On the mean nearest-neighbour distance and formation energy of crystals that contain tungsten

This table collects calculated values of mean nearest-neighbour distance and formation energy for 6 crystals that contain tungsten. The calculations used rev-vdW-DF2 as implemented in Quantum ESPRESSO.

```
crystal    structure  mean nearest-neighbour distance (Å)  formation energy (eV/atom)
NbW3S8          Imm2                               2.4232                     -1.0218
Hf2WTe3S3         Cm                               2.5960                     -0.8885
TaWMo2Se8       P3m1                               2.5506                     -0.6995
WMoTe4          Pmmn                               2.7397                     -0.1223
W4Te3Se5        P3m1                               2.5995                     -0.1072
WBiI           P-6m2                               2.8645                      0.5797
```

The mean nearest-neighbour distance broadly follows the formation energy. One exception is TaWMo2Se8. Its formation energy of -0.6995 eV/atom exceeds the -0.8885 eV/atom of Hf2WTe3S3, but its mean nearest-neighbour distance (2.5506 Å) is smaller than that of Hf2WTe3S3 (2.5960 Å). The formation energy is highest for WBiI (0.5797 eV/atom). It is lowest for NbW3S8 (-1.0218 eV/atom).